Calculated formation energy and volume per atom of crystals of four elements

Each row is one of 8 crystals of four elements, and the columns give its formation energy and volume per atom as calculated with MACE-MPA-0 using MACE 0.3.16.

```
crystal             formation energy (eV/atom)  volume per atom (Å³)
FeCo3Cu3W (P-4m2)                         0.16                11.823
Al2Ga3Sb3As2 (R3m)                       -0.24                27.236
Cu2ZnSnS4 (I-42m)                        -0.46                20.410
NiPt7Si5Ge3 (Pm)                         -0.59                15.453
Ti4Ni4Si3Ge (Pm)                         -0.81                13.478
TaGeSn2O8 (I-42m)                        -2.01                11.352
ZnAlInO4 (R3m)                           -2.18                11.635
ZrNbGe2O8 (P-4m2)                        -2.27                10.861
```

Crystals with a larger volume per atom mostly have a higher formation energy as well. FeCo3Cu3W and Cu2ZnSnS4 break the rule: Cu2ZnSnS4 has a larger volume per atom (20.410 Å³ against 11.823 Å³) and still a lower formation energy (-0.46 eV/atom against 0.16 eV/atom). The volume per atom ranges from 10.861 Å³ for ZrNbGe2O8 up to 27.236 Å³ for Al2Ga3Sb3As2. Averaged over the 3 crystals that contain oxygen, the volume per atom is 11.283 Å³. The remaining crystals average 17.680 Å³. A similar volume per atom does not mean a similar formation energy. FeCo3Cu3W and ZnAlInO4 have a volume per atom of 11.823 Å³ and 11.635 Å³, but a formation energy of 0.16 eV/atom and -2.18 eV/atom.